The following values of minimum direct gap and maximum zone-centre phonon frequency without LO shift were obtained from PBE calculations in the unnamed plane-wave code for 10 crystals that contain sodium.

```
crystal,minimum direct gap (eV),"max. phonon at Γ, no LO shift (cm⁻¹)"
Na4LiBr5 (I4/mmm),4.065,228.32
K3Na2Br5 (I4/mmm),3.995,154.88
Ba2NaTa3O10 (P4/mmm),2.520,913.34
NaCa2LaTi4O12 (P-42m),1.903,799.83
Na3CuCl4 (P-43m),1.808,205.80
NaBiO2 (P2_1/m),1.798,502.51
Na3CuBr4 (P-43m),1.725,172.47
Rb5NaSe3 (P-62m),1.085,220.93
BaNaAgSnSe4 (C2),1.071,220.71
NaAgO (P-42m),0.691,489.81
```

In this set of crystals, the maximum zone-centre phonon frequency without LO shift does not follow the minimum direct gap in any recognizable way. The minimum direct gap is largest for Na4LiBr5, at 4.065 eV, and smallest for NaAgO, at 0.691 eV.